Minimum optical phonon frequencies of crystals of 5 elements

The minimum optical phonon frequencies given below for 11 crystals of 5 elements were obtained from PBE calculations performed with VASP. The mean atomic mass listed in the table is not a calculated quantity but follows directly from the chemical formula.

| crystal | structure | mean atomic mass (u) | min. optical phonon at Γ (cm⁻¹) |
|---|---|---|---|
| SrHfTiPbO6 | Pmmm | 61.72 | -256.3 |
| SrLaTaZnO6 | F-43m | 56.89 | -226.9 |
| SrLaNbZnO6 | F-43m | 48.08 | -226.7 |
| SrLaZnSbO6 | F-43m | 50.97 | -218.9 |
| BaCaYTaO6 | F-43m | 54.33 | -189.3 |
| KNaTaNbO6 | Pmmm | 43.19 | -174.8 |
| BaCaHfTiO6 | F-43m | 49.98 | -148.4 |
| BaLaTiAlO6 | F-43m | 44.71 | -114.4 |
| NaBe2BO3F2 | R32 | 15.31 | -61.4 |
| BaSrZrSnO6 | I-4 | 53.09 | -47.0 |
| KCaCO3F | P-6m2 | 22.60 | 77.0 |

The minimum optical phonon frequency ranges from -256.3 cm⁻¹ for SrHfTiPbO6 to 77.0 cm⁻¹ for KCaCO3F. On the whole, the minimum optical phonon frequency tends to be lower where the mean atomic mass is higher.

BaSrZrSnO6 and KNaTaNbO6 depart from this trend: BaSrZrSnO6 has the higher mean atomic mass (53.09 u against 43.19 u), yet its minimum optical phonon frequency is higher (-47.0 cm⁻¹ against -174.8 cm⁻¹). A comparison of BaCaYTaO6 with SrLaNbZnO6 gives a further counter-example. Despite its higher mean atomic mass (54.33 u, against 48.08 u for SrLaNbZnO6), BaCaYTaO6 shows a minimum optical phonon frequency of -189.3 cm⁻¹, which is higher than the value of -226.7 cm⁻¹ obtained for SrLaNbZnO6. A mean minimum optical phonon frequency of -224.2 cm⁻¹ is found for the 3 crystals that contain zinc, and a mean of -114.3 cm⁻¹ for all others.

In the phonon frequencies tabulated below, a negative entry stands for an imaginary frequency. Such a mode means that the structure is unstable in this form.